## Table of distance to the site's neighbours and change in volume per atom for point defects in crystals that contain aluminium

For 13 point defects in crystals that contain aluminium, the table gives the distance to the site's neighbours and change in volume per atom. The values come from calculations with MACE-MPA-0, carried out in MACE 0.3.16.

\begin{tabular}{lrrrr}
\hline
crystal & crystal structure & defect & mean distance to neighbours (Å) & change in volume (\%) \\
\hline
Al4GaInN6 & P3m1 & Hg-doped, cell of 36 atoms & 2.25 & 2.346 \\
AlGaAsP & I2\_12\_12\_1 & Sn-doped, cell of 32 atoms & 2.62 & 1.547 \\
TiAl & P4/mmm & 6.25\% Zr & 2.90 & 1.238 \\
HfZnAl4N6 & Cm & 5.56\% O & 2.14 & 0.691 \\
AlGaInAs3 & P3m1 & 25\% Zn & 2.51 & 0.427 \\
Al6Ni3PtRu2 & P4/mmm & 4.17\% Ge & 2.79 & 0.312 \\
Al2In3Sb4As & Cm & Cd-doped, cell of 30 atoms & 2.80 & -0.065 \\
KAlSiO4 & P31c & 16.7\% Ba & 2.96 & -0.198 \\
Ba10Al10InBi & Pmm2 & 5\% Y & 3.94 & -0.802 \\
Ti3AlC2 & P6\_3/mmc & V-doped, cell of 48 atoms & 2.00 & -0.859 \\
AlFe2B2 & Cmmm & 25\% C & 1.67 & -1.268 \\
Al3In2Sb5 & R3m & 12.5\% Si & 2.63 & -1.281 \\
AlGa2AsP2 & Imm2 & N-doped, cell of 30 atoms & 2.05 & -3.676 \\
\hline
\end{tabular}

The change in volume per atom ranges from −3.676 % for N-doped AlGa2AsP2 to 2.346 % for Hg-doped Al4GaInN6. In these data, the change in volume per atom and the distance to the site's neighbours appear unrelated. Similar changes in volume per atom need not mean similar distances to the site's neighbours. For AlFe2B2 with 25% C and Al3In2Sb5 with 12.5% Si the change in volume per atom is −1.268 % and −1.281 %, while the distance to the site's neighbours is 1.67 Å and 2.63 Å.